Table of minimum direct gaps for crystals of space group Pmm2 that contain arsenic

This table holds calculated minimum direct gaps for 6 crystals of space group Pmm2 that contain arsenic. The method is LAK, the program VASP 6.6.1. The crystal structures come from an earlier relaxation with PBEsol. Unlike the other columns, the mean atomic mass comes from the formula alone. These results say nothing about whether every crystal listed can be made. Some of them exist only on paper.

```
crystal       minimum direct gap (eV)  mean atomic mass (u)
GaInAsP                           1.2                    73
AlGaSbAs                          1.0                    73
AlInSbAs                          0.9                    85
CaMgAsI                           2.0                    67
AlGa5As6                          1.7                    69
AlGaIn2SbAs3                      1.0                    84
```

In most cases, the crystals with the larger minimum direct gap have the lower mean atomic mass. The largest minimum direct gap in the table belongs to CaMgAsI, 2.0 eV, the smallest to AlInSbAs, 0.9 eV.